Results for crystals of space group P-6m2 that contain bismuth: volumes per atom

This page collects calculated volumes per atom for 10 crystals of space group P-6m2 that contain bismuth. The calculations used SevenNet-l3i5 as implemented in SevenNet. The column for mean atomic mass is taken from the formula of each crystal rather than calculated.

```
crystal,mean atomic mass (u),volume per atom (Å³)
Sc2AlBiO6,42.2,13.13
AlCu6Bi,77.2,14.53
ZnAlCu12Bi2,79.6,14.44
ZnCu6Bi,82.0,14.34
Ca3TiBi2C,85.4,25.89
Zr6BiSb,109.8,22.82
Mn2BiSb,110.2,21.72
YGaRu3Bi,111.8,19.22
Ni2BiSb,112.0,18.62
Sc2AlBi3,124.0,28.03
```

The volume per atom is largest for Sc2AlBi3 and smallest for Sc2AlBiO6, with values of 28.03 Å³ and 13.13 Å³. Crystals with a larger volume per atom mostly have a higher mean atomic mass as well. Compare Ca3TiBi2C and Ni2BiSb: the volume per atom of Ca3TiBi2C is larger (25.89 Å³ against 18.62 Å³), while its mean atomic mass of 85.4 u is lower than the 112.0 u of Ni2BiSb. Crystals that contain copper (3 of them) average 14.44 Å³ in volume per atom, compared with 21.35 Å³ for the remaining entries.